For 17 crystals that contain tantalum, volume per atom and formation energy were calculated with rMS-RPBEl in VASP and are tabulated below.

```
crystal                    volume per atom (Å³)  formation energy (eV/atom)
TaMo2 (P4/mmm)                            16.22                     −0.1551
Ta3Mo2 (R-3m)                             16.80                     −0.1643
TaWMo2N4 (Amm2)                           10.33                     −0.2884
Ta2C (Fd-3m)                              13.82                     −0.4576
Ta2WMoN4 (Amm2)                           10.49                     −0.4964
TaRh (P4/mmm)                             15.55                     −0.5078
TiTaIrMo (F-43m)                          15.63                     −0.6085
TaPt (P4/mmm)                             15.93                     −0.7079
Ta3WN4 (P-6m2)                            10.64                     −0.7092
Ta2N (P-31m)                              13.27                     −0.7985
Ti2TaC3 (Immm)                            10.54                     −0.8682
TaRuPb2O6 (P4/mmm)                        13.16                     −1.4050
TaFePb2O6 (P4/mmm)                        13.12                     −1.5735
TaAlPb2O6 (P4/mmm)                        12.49                     −2.0038
SrTaO3 (cubic perovskite)                 13.42                     −2.6664
Ba2TiTaO6 (Fm-3m)                         13.57                     −2.8897
Ba2HfTaO6 (Fm-3m)                         14.31                     −2.9553
```

The volume per atom appears unrelated to the formation energy within this set. For TaPt and Ta3WN4, the formation energies are close (−0.7079 eV/atom, −0.7092 eV/atom), the volumes per atom distinctly apart (15.93 Å³, 10.64 Å³).